Below are substitution energy and density of states near the Fermi level for 10 point defects in crystals that contain silicon. All numbers come from our own r2SCAN calculations in VASP.

```
crystal    crystal structure                      defect  substitution energy (eV)  DOS within 0.4 eV of the Fermi level (states/eV per atom)
Cr3Si                  Pm-3n  In-doped, cell of 32 atoms                     3.487                                                      0.668
Ta2Si                 I4/mcm  Cd-doped, cell of 24 atoms                     2.534                                                      0.518
Si3C                    P3m1  Al-doped, cell of 32 atoms                     1.650                                                      0.105
Pd2Si                  P-62m  Au-doped, cell of 27 atoms                     1.162                                                      0.173
Ti4Si3Ge                Fmmm  Ta-doped, cell of 32 atoms                     0.695                                                      0.559
WMoSi3Ge                P4mm  Re-doped, cell of 24 atoms                     0.560                                                      0.140
SrSi2               I4_1/amd  Ba-doped, cell of 30 atoms                     0.171                                                      0.290
TiSiGe                  F222  As-doped, cell of 36 atoms                    -0.176                                                      0.327
AlCo2Si2               P-3m1  Ni-doped, cell of 45 atoms                    -0.235                                                      0.292
SrAl2GaSi              P-3m1  Au-doped, cell of 40 atoms                    -0.687                                                      0.308
```

In-doped Cr3Si has the highest substitution energy in the table, at 3.487 eV, and Au-doped SrAl2GaSi the lowest, at -0.687 eV. The substitution energy and the density of states near the Fermi level vary here without any clear connection.

We treat the defects as neutral and take their energies for atoms exchanged with the pure elements.